**Sheets that contain hafnium: minimum direct gap and ionisation energy**

This entry recorded the minimum direct gap and ionisation energy of 6 sheets that contain hafnium. All values were calculated at the HSE03 level with VASP. Structural relaxation had been carried out earlier with a different method, PBE+D3(BJ).

```
crystal	form	minimum direct gap (eV)	ionisation energy (eV)
HfIN	2 layers	2.736	5.4
Hf2TiSnS8	single layer	1.564	6.8
ZrHfSe4	2 layers	0.814	5.8
HfNCl	2 layers	3.047	6.8
HfSeS	2 layers	2.159	6.1
Hf2TiS6	2 layers	1.174	6.5
```

No clear relation between the minimum direct gap and the ionisation energy appeared in this table.